For 7 films that contain yttrium I calculated the electron affinity, ionisation energy, mean nearest-neighbour distance and band gap with PBEsol, using VASP 6.6.1. The results are in the table.

| crystal | crystal structure | film | electron affinity (eV) | ionisation energy (eV) | mean nearest-neighbour distance (Å) | band gap (eV) |
|---|---|---|---|---|---|---|
| Y2O3(0001) | P-3m1 | 11.6 Å | 2.2 | 6.4 | 2.261 | 4.18 |
| YAuO2(10-10) | P6_3/mmc | 15.3 Å | 2.9 | 5.5 | 2.056 | 2.58 |
| Ba2YNbO6(110) | – | 9 Å, O at the surface | 3.0 | 5.4 | 2.142 | 2.39 |
| YAgTe2(100) | P-42_1m | 10.4 Å | 4.7 | 5.2 | 2.798 | 0.53 |
| LuYO3(11-20) | P3m1 | 5.4 Å | 1.6 | 3.9 | 2.104 | 2.30 |
| YIn3O6(0001) | – | 10 Å, Y at the surface | 1.9 | 3.8 | 2.104 | 1.87 |
| Y2Al8O15(0001) | – | 11 Å, Y at the surface | 1.1 | 1.8 | 1.858 | 0.68 |

- Sorting by ionisation energy roughly sorts by band gap too, since higher ionisation energies tend to come with larger band gaps.
- An exception is YAgTe2(100): its ionisation energy is higher than that of YIn3O6(0001) (5.2 eV against 3.8 eV), yet its band gap is smaller (0.53 eV against 1.87 eV).
- Of all entries, Y2O3(0001) comes out with the largest band gap (4.18 eV). The smallest band gap is that of YAgTe2(100), at 0.53 eV.